**A table of degree of spin polarisation near the Fermi level, net spin moment per atom and density of states near the Fermi level for crystals of space group P-6m2**

Here we summarize PBE calculations in CP2K of the degree of spin polarisation near the Fermi level, net spin moment per atom and density of states near the Fermi level for 6 crystals of space group P-6m2. The structures used here come from an earlier relaxation with rev-vdW-DF2. The mean atomic mass is not a result of the calculations. It follows directly from the formula.

```
crystal   mean atomic mass (u)  degree of spin polarisation (%)  net moment per atom (μB)  DOS within 0.2 eV of the Fermi level (states/eV per atom)
CrWTe4                   124.4                               79                       0.3                                                        0.4
VWTe2S2                   92.4                               49                       0.2                                                        0.3
MnWP2Br2                  76.8                               34                       0.8                                                        0.4
NbVSe4                    76.6                               17                       0.2                                                        0.6
TaCrTe4                  123.9                               11                       0.0                                                        0.7
TiReTe4                  124.1                                4                       0.0                                                        0.7
```

The degree of spin polarisation near the Fermi level and the density of states near the Fermi level tend to move in opposite directions, so a higher degree of spin polarisation near the Fermi level usually comes with a lower density of states near the Fermi level. Compare CrWTe4 and VWTe2S2. The degree of spin polarisation near the Fermi level is higher for CrWTe4 (79 % against 49 %), but the density of states near the Fermi level of CrWTe4 is higher (0.4 states/eV per atom against 0.3 states/eV per atom), contrary to the trend.

In this table, CrWTe4 has the highest degree of spin polarisation near the Fermi level, at 79 %, and TiReTe4 the lowest, at 4 %. The 3 crystals that contain tungsten have a mean degree of spin polarisation near the Fermi level of 54 %, and the others one of 11 %.